For 10 point defects in crystals that contain sulfur, the change in volume per atom and distance to the site's neighbours were computed with PBE in GPAW. The table shows them.

```
crystal    crystal structure                                            defect  change in volume (%)  mean distance to neighbours (Å)
In2FeS4               spinel                                            25% Co                 -7.89                           2.3791
Zn4SeS3                 P3m1                                            25% As                 -0.14                           2.4967
ZnCd2S3                 P3m1                                           5.56% P                 -0.05                           2.5068
GaInS3                   R3c                        Sn-doped, cell of 30 atoms                  1.18                           2.6428
AlGaS3                  C2/m                                            25% Ge                  1.24                           2.3982
ScTlS2              P6_3/mmc                                          12.5% Sn                  1.40                           2.6812
Zn4CdTeS4                R3m                        Ga-doped, cell of 30 atoms                  1.53                           2.6123
Zn3Cd2S5                 R3m                        Tl-doped, cell of 30 atoms                  1.66                           2.6911
AlCuS2                 I-42d                         I-doped, cell of 32 atoms                  3.43                           3.0068
GeS                      R3m  12.5% Sb, −3% biaxial strain in the (0001) plane                  6.25                           2.7256
```

Of the crystals in the table, I-doped AlCuS2 has the largest distance to the site's neighbours, 3.0068 Å, and In2FeS4 with 25% Co the smallest distance to the site's neighbours, 2.3791 Å. There is a tendency for the distance to the site's neighbours to be larger in crystals whose change in volume per atom is larger. Not every pair follows the tendency. AlGaS3 with 25% Ge has a larger change in volume per atom than ZnCd2S3 with 5.56% P (1.24 % against -0.05 %), yet its distance to the site's neighbours of 2.3982 Å is smaller than the 2.5068 Å of ZnCd2S3 with 5.56% P.